## Formation energy and volume per atom of crystals that contain lanthanum

For 7 crystals that contain lanthanum we compute the formation energy and volume per atom with optB86b-vdW, using VASP 6.6.1, and collect the results in the table below. The column of mean atomic masses follows from the formulas and owes nothing to the calculations.

```
crystal          structure  formation energy (eV/atom)  volume per atom (Å³)  mean atomic mass (u)
LaZnSi            P6_3/mmc                     -0.6658                 22.19                  77.5
LaNiCu4               Cmmm                     -0.2013                 15.20                  75.3
LaCu5               P6/mmm                     -0.1537                 15.63                  76.1
LaNi3Cu2            P6/mmm                     -0.2725                 14.54                  73.7
LaAlO3    cubic perovskite                     -3.6136                 10.89                  42.8
LaIr3Ge2            P6/mmm                     -0.6635                 17.77                 143.5
LaNi2Cu3              Cmmm                     -0.2474                 14.84                  74.5
```

The table shows a general tendency for the mean atomic mass to rise as the volume per atom rises. One exception concerns LaZnSi and LaIr3Ge2: LaZnSi has the larger volume per atom, 22.19 Å³ compared with 17.77 Å³, but its mean atomic mass, 77.5 u, is lower than the 143.5 u of LaIr3Ge2. LaZnSi shows the largest volume per atom in the table (22.19 Å³), while LaAlO3 shows the smallest (10.89 Å³).